Computed minimum direct gap, ionisation energy and electron affinity for a set of single layers

This table collects the calculated minimum direct gap, ionisation energy and electron affinity of 12 single layers. VASP serves for all calculations, which use HSEsol. All calculations use structures that we first relax with PBEsol.

```
crystal   minimum direct gap (eV)  ionisation energy (eV)  electron affinity (eV)
SnSe2                         1.8                     6.5                     5.1
Cu2MoS4                       2.6                     6.5                     4.4
Sb2Te2Se                      1.2                     5.2                     4.3
Cu2WS4                        3.0                     6.5                     3.9
Al2SeS                        2.8                     6.6                     3.9
W3MoS8                        2.4                     6.2                     3.8
W3MoSe8                       2.1                     5.6                     3.5
W3MoTe8                       1.6                     5.1                     3.5
P2Se3                         2.9                     6.0                     3.4
SnO                           3.6                     6.1                     2.8
MgCl2                         7.4                     9.2                     1.8
SnPHO3                        5.2                     6.8                     1.7
```

With 7.4 eV, MgCl2 reaches the largest minimum direct gap of the set. Sb2Te2Se marks the other end with 1.2 eV. A larger minimum direct gap mostly goes with a higher ionisation energy in this set.

One exception is P2Se3: its minimum direct gap is larger than that of SnSe2 (2.9 eV against 1.8 eV), yet its ionisation energy is lower (6.0 eV against 6.5 eV). The 5 crystals that contain selenium have a mean minimum direct gap of 2.2 eV, and the remaining ones a mean minimum direct gap of 3.7 eV.